Crystals that contain indium: volume per atom, longitudinal speed of sound and estimated Vickers hardness

The table lists the volume per atom, longitudinal speed of sound and estimated Vickers hardness of 8 crystals that contain indium, calculated with PET-MAD-S 1.6+D3(BJ) in UPET 0.3.1.

| crystal | volume per atom (Å³) | longitudinal speed of sound (km/s) | estimated Vickers hardness (GPa) |
|---|---|---|---|
| In7Sb4P3 (R3m) | 30.3 | 3.9 | 3.4 |
| In3AsP2 (Imm2) | 26.2 | 4.4 | 4.2 |
| AlGa3In3P7 (R3m) | 22.3 | 5.5 | 6.0 |
| In6SbAsP4 (Cm) | 27.1 | 4.3 | 4.1 |
| Al2In2SbAsP2 (Pmm2) | 25.3 | 4.9 | 4.8 |
| GaIn5Sb6 (P-4m2) | 33.4 | 3.6 | 3.4 |
| In3SbAsP (P3m1) | 29.1 | 4.0 | 3.6 |
| Ga2In3Sb5 (Cm) | 31.9 | 3.7 | 3.6 |

Of all entries, GaIn5Sb6 has the largest volume per atom (33.4 Å³) and AlGa3In3P7 the smallest volume per atom (22.3 Å³). The crystal first in longitudinal speed of sound is last in volume per atom, and so on through the whole table.